Crystals of space group P4/mmm, calculated density, mean nearest-neighbour distance and density of states near the Fermi level

For 7 crystals of space group P4/mmm, the density, mean nearest-neighbour distance and density of states near the Fermi level were calculated with PBE in CP2K and are given in the table.

| crystal | density (g/cm³) | mean nearest-neighbour distance (Å) | DOS within 0.2 eV of the Fermi level (states/eV per atom) |
|---|---|---|---|
| PdPt | 16.14 | 2.796 | 1.91 |
| WMo3 | 12.38 | 2.739 | 0.57 |
| HfNbN2 | 11.05 | 2.237 | 0.45 |
| WMoO6 | 5.60 | 1.906 | 0.12 |
| ZrNbN2 | 7.70 | 2.253 | 0.45 |
| AlCu3 | 7.18 | 2.609 | 0.31 |
| TaVC2 | 10.40 | 2.167 | 0.51 |

Mean nearest-neighbour distance ranges from 1.906 Å for WMoO6 to 2.796 Å for PdPt. Mean nearest-neighbour distance and density tend to rise together in this table. The tendency fails for AlCu3 and HfNbN2. Although AlCu3 has the larger mean nearest-neighbour distance (2.609 Å against 2.237 Å), its density is lower (7.18 g/cm³ against 11.05 g/cm³).